# On the density and minimum direct gap of crystals of space group Pnma

LDA calculations in CP2K give the density and minimum direct gap shown below for 15 crystals of space group Pnma.

| crystal | density (g/cm³) | minimum direct gap (eV) |
|---|---|---|
| Sb2Te3 | 6.50 | 0.4 |
| As2Se3 | 5.60 | 0.7 |
| In2Se3 | 5.39 | 0.7 |
| Sb2Se3 | 6.10 | 0.7 |
| Bi2Se3 | 8.00 | 0.8 |
| SnS | 5.43 | 0.8 |
| GaSbSe3 | 5.49 | 0.8 |
| BiSCl | 6.29 | 1.7 |
| CdBiS2Cl | 6.13 | 1.8 |
| InSnBr3 | 5.22 | 1.9 |
| MgGeO3 | 5.34 | 3.3 |
| GaPO4 | 4.42 | 4.0 |
| SnSO4 | 4.52 | 4.0 |
| ZrO2 | 3.32 | 4.2 |
| AlPO4 | 3.51 | 5.8 |

A higher density mostly goes with a smaller minimum direct gap. This does not hold for BiSCl and In2Se3. Although BiSCl has the higher density (6.29 g/cm³ against 5.39 g/cm³), its minimum direct gap of 1.7 eV is larger than the 0.7 eV of In2Se3. Values of density run from 3.32 g/cm³ (ZrO2) up to 8.00 g/cm³ (Bi2Se3). Measured volumes are usually slightly larger than those from LDA, so its densities are usually slightly too high.